**Computed volume per atom and formation energy of crystals of four elements**

Here are 11 crystals of four elements with their volume per atom and formation energy, calculated with PBE using VASP. The average atomic mass column needs no calculation beyond the formula itself.

| crystal | structure | mean atomic mass (u) | volume per atom (Å³) | formation energy (eV/atom) |
|---|---|---|---|---|
| SrCaCu2Bi4 | P4mm | 136.3 | 27.4 | -0.365 |
| CsV2AuPt | P2_1/c | 125.4 | 27.0 | 0.319 |
| AlGa2In3Sb6 | P3m1 | 103.5 | 33.3 | -0.110 |
| La2SmHo2Co15 | P4/mmm | 82.1 | 15.9 | 0.225 |
| Ho5Co2Ni15Ge8 | Amm2 | 80.1 | 14.7 | -0.513 |
| NbV4GaSn2 | I4/mcm | 75.5 | 16.4 | -0.035 |
| Tb7InNi4Si12 | P4/m | 75.0 | 17.6 | -0.734 |
| Hf3Nb5C5N3 | Amm2 | 68.9 | 11.5 | -1.013 |
| Ta2NbVO10 | Amm2 | 47.6 | 16.8 | -2.620 |
| AlGaAsP3 | Imm2 | 44.1 | 22.3 | -0.121 |
| YSc6AlN8 | Fm-3m | 31.1 | 11.6 | -1.735 |

- Looking at formation energy, CsV2AuPt comes out highest at 0.319 eV/atom and Ta2NbVO10 lowest at -2.620 eV/atom.
- Broadly speaking, a crystal with a higher mean atomic mass also has a higher formation energy, but the pattern is not strict.
- Compare SrCaCu2Bi4 with La2SmHo2Co15. The mean atomic mass of SrCaCu2Bi4 is higher (136.3 u against 82.1 u), and still its formation energy of -0.365 eV/atom is lower than that of La2SmHo2Co15, which is 0.225 eV/atom.
- A mean formation energy of -1.223 eV/atom holds for the 3 crystals that contain niobium, compared with -0.379 eV/atom for the others.